### Calculated values of minimum direct gaps across crystals that contain indium

The table below lists the minimum direct gaps of 10 crystals that contain indium, calculated with RPBE in ABINIT 10.8.3. These calculations start from structures that had already been relaxed with PBEsol. Unlike the other columns, the mean atomic mass requires no calculation, as it is fixed by the formula.

| crystal | mean atomic mass (u) | minimum direct gap (eV) |
|---|---|---|
| Ga2InAs3 (I-4m2) | 80 | 0.19 |
| InP (wurtzite) | 73 | 0.85 |
| Ga3InN4 (P3m1) | 48 | 0.90 |
| GaInP2 (P-4m2) | 62 | 1.11 |
| Y2Sc3InN6 (P3m1) | 43 | 1.21 |
| Ga2InP3 (I-4m2) | 58 | 1.37 |
| Sc3InN4 (P-6m2) | 38 | 1.44 |
| InGaZnO4 (R3m) | 45 | 1.53 |
| Al3InN4 (P3m1) | 31 | 1.56 |
| ZnAlInO4 (R3m) | 39 | 2.14 |

In terms of minimum direct gap, the extremes are ZnAlInO4 (2.14 eV) and Ga2InAs3 (0.19 eV). Crystals with a larger minimum direct gap generally have a lower mean atomic mass, although the trend is not without exceptions. GaInP2 and Ga3InN4 go against this tendency. GaInP2 has the larger minimum direct gap (1.11 eV against 0.90 eV), yet its mean atomic mass is higher (62 u against 48 u).